Comparing crystals of four elements by band gap, mean nearest-neighbour distance and formation energy

For 10 crystals of four elements, we calculated the band gap, mean nearest-neighbour distance and formation energy with MS1, using VASP 6.6.1, and gathered the results in the table. Mean atomic masses need no calculations of this kind, since the formula fixes them.

```
crystal     structure  band gap (eV)  mean nearest-neighbour distance (Å)  formation energy (eV/atom)  mean atomic mass (u)
Si3GeN4O2          P1           4.86                                 1.68                       -1.42                 24.49
Sc3AlInN5         R3m           1.36                                 2.22                       -1.33                 34.67
Sc3GaInN5         R3m           1.58                                 2.24                       -1.11                 38.94
Al6SbAs3P2       P3m1           0.94                                 2.45                       -0.56                 47.53
BaSrZn2O4        Amm2           2.49                                 2.16                       -2.12                 52.46
Be2SiSnAs4        I-4           1.01                                 2.32                       -0.25                 58.06
TiTaCN          P-6m2           0.00                                 2.20                       -0.71                 63.71
Fe2CoNi4Pd     P4/mmm           0.00                                 2.50                       -0.12                 63.98
Li2CdSiTe4      I-42m           1.72                                 2.62                       -0.56                 83.10
In6SbAs3P2       P3m1           0.00                                 2.63                       -0.19                 91.45
```

The band gap generally moves against the formation energy. Crystals with a higher formation energy mostly show a smaller band gap, even if not all of them do. The trend does not hold for Be2SiSnAs4 and TiTaCN. With -0.25 eV/atom against -0.71 eV/atom, Be2SiSnAs4 is the one whose formation energy is higher, but its band gap is larger (1.01 eV against 0.00 eV). On average, the band gap is 2.53 eV for the 3 crystals that contain silicon and 0.91 eV for the others.